For 14 silicon vacancies in crystals that contain germanium, the maximum shift of a host atom and outward shift of the neighbours were calculated with LDA, using GPAW, and the results are collected in the table.

```
crystal    crystal structure                                                                                       defect  max. shift of a host atom (Å)  mean outward shift of neighbours (Å)
Si14GeSn               P-42m                                                   Si vacancy (site 5 of 5), cell of 31 atoms                          0.201                                -0.186
Si2GeSn                 Pmm2  Si vacancy (next to 2 Si and 2 Sn), +2% biaxial strain in the (001) plane, cell of 31 atoms                          0.473                                -0.255
W2MoSi5Ge               Fmm2                              Si vacancy (next to 3 Ge, 3 Mo, 2 Si and 2 W), cell of 26 atoms                          0.197                                -0.014
Si5Ge3                    Cm                                                   Si vacancy (site 5 of 5), cell of 31 atoms                          0.389                                -0.113
Si5GeN8                   Pm                                                   Si vacancy (site 5 of 5), cell of 27 atoms                          0.199                                 0.084
SiGe                    Pmm2                                                   Si vacancy (site 3 of 4), cell of 23 atoms                          1.566                                -0.521
SiGe4                   C2/m                                                                 Si vacancy, cell of 29 atoms                          0.479                                -0.354
SiGe7                     R3                                                                 Si vacancy, cell of 31 atoms                          1.122                                -0.382
SiGe2Sn                   Cm                                                   Si vacancy (site 3 of 3), cell of 23 atoms                          2.028                                -0.537
Si2Ge5C                 P3m1        Si vacancy (next to 4 Ge), −0.5% biaxial strain in the (0001) plane, cell of 31 atoms                          0.517                                -0.347
SiGe3                 P6_3mc                                                                 Si vacancy, cell of 31 atoms                          0.675                                -0.298
WMoSi3Ge                P4mm                              Si vacancy (next to 1 Ge, 1 Mo, 4 Si and 4 W), cell of 23 atoms                          0.178                                -0.033
Si4Ge3Sn                Pmm2                                                   Si vacancy (site 1 of 4), cell of 31 atoms                          0.335                                -0.260
Si2Ge                   P3m1                                                   Si vacancy (site 3 of 8), cell of 47 atoms                          0.692                                -0.277
```

In most pairs of crystals, the one with the larger maximum shift of a host atom has the smaller outward shift of the neighbours. The tendency does not hold for the Si vacancy in Si2Ge compared with the Si vacancy in SiGe4. With 0.692 Å its maximum shift of a host atom is larger than the 0.479 Å of the Si vacancy in SiGe4, while its outward shift of the neighbours of -0.277 Å is larger than -0.354 Å. With a maximum shift of a host atom of 0.201 Å for the Si vacancy in Si14GeSn and 0.199 Å for the Si vacancy in Si5GeN8, the two crystals are almost alike in this respect, yet their outward shift of the neighbours differs markedly, -0.186 Å compared with 0.084 Å.